## Volume per atom and band gap for crystals of space group R-3

Below are the volume per atom and band gap of 16 crystals of space group R-3. These were computed, not measured. We used PBEsol as run in SIESTA. The mean atomic mass in the table followed directly from each formula.

| crystal | mean atomic mass (u) | volume per atom (Å³) | band gap (eV) |
|---|---|---|---|
| Li8HfO6 | 22.0 | 8.909 | 5.4 |
| CaLa2SiO6 | 44.2 | 12.268 | 4.2 |
| ZrCdB2O6 | 32.1 | 10.863 | 4.0 |
| Li8SnO6 | 18.0 | 8.987 | 3.7 |
| ScAlGa2O6 | 30.7 | 10.327 | 3.6 |
| Li16Nb2N8O | 15.7 | 9.724 | 3.4 |
| Hf3SiO8 | 57.6 | 10.258 | 3.0 |
| ScInBi2O6 | 67.4 | 14.366 | 2.5 |
| Sr2TaBiO6 | 66.1 | 14.810 | 2.4 |
| Ca2ScBiO6 | 43.0 | 13.412 | 1.9 |
| Cd2SiGeO6 | 42.2 | 9.916 | 1.6 |
| ZnSnO3 | 46.4 | 11.546 | 1.2 |
| NaMo6Se8 | 82.0 | 20.471 | 0.0 |
| AgBiO3 | 73.0 | 14.597 | 0.0 |
| ZrPdF6 | 39.0 | 14.892 | 0.0 |
| Ti3FeS6 | 39.2 | 15.596 | 0.0 |

Band gap and volume per atom tended to move in opposite directions. A larger band gap usually came with a smaller volume per atom. The tendency failed for CaLa2SiO6 and Cd2SiGeO6. CaLa2SiO6 had a larger band gap (4.2 eV against 1.6 eV). But its volume per atom of 12.268 Å³ was larger than the 9.916 Å³ of Cd2SiGeO6. The same happened with ZrCdB2O6 and Li16Nb2N8O. ZrCdB2O6 had a larger band gap (4.0 eV for ZrCdB2O6, 3.4 eV for Li16Nb2N8O). But its volume per atom was larger, at 10.863 Å³ compared with 9.724 Å³. NaMo6Se8 had the largest volume per atom in the table, 20.471 Å³. Li8HfO6 had the smallest, 8.909 Å³.